We begin with a table of 10 crystals of space group P4mm that contain germanium and their formation energy and mean nearest-neighbour distance. The values come from calculations with PBE, carried out in VASP 6.6.1. The column with the mean atomic mass is not calculated. Its values follow from the formula of each crystal.

<table>
<tr><th>crystal</th><th>formation energy (eV/atom)</th><th>mean nearest-neighbour distance (Å)</th><th>mean atomic mass (u)</th></tr>
<tr><td>La2AlPt4Si2Ge</td><td>-1.07</td><td>2.65</td><td>121.39</td></tr>
<tr><td>Hf2Ge2PI</td><td>-0.53</td><td>2.74</td><td>110.02</td></tr>
<tr><td>La2Pd3IrGe4</td><td>-0.84</td><td>2.67</td><td>107.98</td></tr>
<tr><td>W2Si3Ge</td><td>-0.22</td><td>2.61</td><td>87.43</td></tr>
<tr><td>Ta2Si3Ge</td><td>-0.33</td><td>2.71</td><td>86.46</td></tr>
<tr><td>Zr2Ge2SeO</td><td>-1.16</td><td>2.58</td><td>70.45</td></tr>
<tr><td>Zr2Ge2PCl</td><td>-0.85</td><td>2.70</td><td>65.69</td></tr>
<tr><td>BaSrAl7Ge</td><td>-0.25</td><td>2.82</td><td>48.65</td></tr>
<tr><td>CsSrAl7Ge</td><td>-0.07</td><td>2.84</td><td>48.20</td></tr>
<tr><td>Na2Al2SiGe</td><td>-0.15</td><td>2.78</td><td>33.44</td></tr>
</table>

- The mean nearest-neighbour distance ranges from 2.58 Å for Zr2Ge2SeO to 2.84 Å for CsSrAl7Ge.
- There is a tendency in the table for the mean nearest-neighbour distance to be larger where the formation energy is higher.
- An exception is W2Si3Ge. Its formation energy (-0.22 eV/atom) is higher than that of Hf2Ge2PI (-0.53 eV/atom), while its mean nearest-neighbour distance (2.61 Å) is smaller than that of Hf2Ge2PI (2.74 Å).